**The bulk modulus, volume per atom and density of crystals that contain gold**

In the table that follows, 16 crystals that contain gold are listed together with their bulk modulus, volume per atom and density, as calculated with PBE in the unnamed code.

| crystal | bulk modulus (GPa) | volume per atom (Å³) | density (g/cm³) |
|---|---|---|---|
| GaAuAsCl (I2_12_12_1) | 30 | 27.934 | 5.60 |
| YAuSe2 (P3m1) | 31 | 27.868 | 6.61 |
| NbAu3Se3S (R3m) | 32 | 28.120 | 7.03 |
| GaAuGeSe4 (I-4) | 33 | 25.893 | 6.00 |
| In4Au (I4/mmm) | 40 | 25.144 | 8.67 |
| Y3Au3Se4S2 (R3) | 41 | 26.672 | 6.42 |
| ScGaAu2S4 (P-3m1) | 65 | 22.012 | 6.01 |
| CuAu3Sn4 (P-3m1) | 75 | 22.644 | 10.35 |
| AuPtSn2 (P-3m1) | 94 | 22.217 | 11.76 |
| Al7GaAu4 (P-43m) | 102 | 18.640 | 7.77 |
| Al2Au (antifluorite) | 105 | 18.562 | 7.48 |
| Sc2Nb2AgAu (Cm) | 110 | 19.297 | 8.33 |
| CoAuSe2C2 (Pc) | 111 | 13.765 | 8.80 |
| AgAu7 (Fm-3m) | 134 | 17.928 | 17.21 |
| Ni2AuSn (P4_2/mmc) | 143 | 15.014 | 11.97 |
| AuPd3 (Cu3Au type) | 161 | 15.944 | 13.44 |

The volume per atom tends to be smaller where the bulk modulus is higher. The tendency does not hold for AuPd3 and CoAuSe2C2. Here AuPd3 has the higher bulk modulus (161 GPa, against 111 GPa for CoAuSe2C2), but its volume per atom, 15.944 Å³, is larger than the 13.765 Å³ found for CoAuSe2C2. The bulk modulus ranges from 30 GPa for GaAuAsCl to 161 GPa for AuPd3.

Compared with measurement, PBE usually yields slightly larger volumes and therefore slightly lower densities.